Each row of the table is one of 11 crystals that contain germanium, with its formation energy, elastic constant C12 and elastic constant C13 as obtained from MACE-MPA-0 calculations in MACE 0.3.16.

```
crystal	formation energy (eV/atom)	C12 (GPa)	C13 (GPa)
Na6GeSe (P-6m2)	-0.37	17.5	4.38
Mg3Si2GeAs6 (P31m)	-0.18	36.2	29.32
NbGe2Sb (R3m)	0.07	40.8	45.57
In2CdGeP4 (I-42m)	-0.16	57.2	54.82
MgGeN2 (P3m1)	-0.45	83.3	68.95
Ba2GeSnO6 (P4/mmm)	-2.26	86.4	85.05
LaNbGe2O8 (I-4m2)	-2.37	53.2	120.62
TaPtGe (P4/nmm)	-0.35	116.9	121.19
Pt4GePb (P-6m2)	-0.07	206.7	125.67
VCo3Si3Ge (R3)	-0.42	136.5	133.00
Pt4SiGe3 (R3)	-0.37	137.6	141.85
```

The formation energy ranges from -2.37 eV/atom for LaNbGe2O8 to 0.07 eV/atom for NbGe2Sb. The values in the table do not show any clear tendency linking the formation energy with the elastic constant C13.